All maximum shift of a host atom and density of states near the Fermi level values in the following table come from r2SCAN calculations in the unnamed plane-wave code. The table covers 18 point defects in crystals that contain carbon.

| crystal | crystal structure | defect | max. shift of a host atom (Å) | DOS within 0.4 eV of the Fermi level (states/eV per atom) |
|---|---|---|---|---|
| Y8C3N | R-3m | Y vacancy (next to 2 C and 1 N), cell of 23 atoms | 0.234 | 0.67 |
| Zr3CN | R3c | C-on-N antisite, cell of 30 atoms | 0.028 | 0.59 |
| Hf3GaC | Cmcm | C vacancy, cell of 29 atoms | 0.057 | 0.54 |
| Ti7WC4 | R3m | C interstitial, cell of 25 atoms | 0.058 | 0.47 |
| Ti3Mo3P4C2 | P-3m1 | P-on-C antisite, cell of 48 atoms | 0.157 | 0.41 |
| Ti6CN5 | C2/m | N vacancy (site 3 of 3), cell of 23 atoms | 0.067 | 0.38 |
| Ti4TaC4 | I4/m | H interstitial, cell of 37 atoms | 0.062 | 0.35 |
| HfTa2NbC4 | C2/m | Nb-on-Ta antisite, cell of 32 atoms | 0.021 | 0.29 |
| HfTaNb2C4 | P4mm | Hf-on-Ta antisite, cell of 32 atoms | 0.045 | 0.28 |
| Zr2CN | P4/mmm | C interstitial, cell of 33 atoms | 0.312 | 0.24 |
| HfTaNbC3 | Imm2 | Nb vacancy, cell of 29 atoms | 0.125 | 0.24 |
| ZrTa2C3 | P-3m1 | Ta vacancy, cell of 23 atoms | 0.082 | 0.23 |
| Si6GeSnC6 | R3m | C vacancy (site 5 of 6), cell of 41 atoms | 0.216 | 0.16 |
| Si3GeSnC3 | P3m1 | Si vacancy (site 1 of 3), cell of 31 atoms | 0.282 | 0.16 |
| Si7Ge4C | Cm | Si vacancy (site 3 of 7), cell of 35 atoms | 0.638 | 0.14 |
| Si9GeC4 | Cm | Si interstitial, cell of 43 atoms | 1.221 | 0.11 |
| Si5C | I-4m2 | C vacancy, cell of 53 atoms | 0.259 | 0.11 |
| Si4C | C2/m | Si vacancy (site 2 of 4), cell of 29 atoms | 0.652 | 0.09 |

On the whole, density of states near the Fermi level falls as maximum shift of a host atom rises in this table, though not in every case. Among the exceptions I count the Y vacancy in Y8C3N and the Hf-on-Ta antisite in HfTaNb2C4. Here the crystal with the larger maximum shift of a host atom, the Y vacancy in Y8C3N (0.234 Å against 0.045 Å), has the higher density of states near the Fermi level (0.67 states/eV per atom against 0.28 states/eV per atom). The highest density of states near the Fermi level in the table belongs to the Y vacancy in Y8C3N (0.67 states/eV per atom), the lowest to the Si vacancy in Si4C (0.09 states/eV per atom). The 6 crystals that contain silicon have a mean density of states near the Fermi level of 0.13 states/eV per atom. For the others the mean is 0.39 states/eV per atom.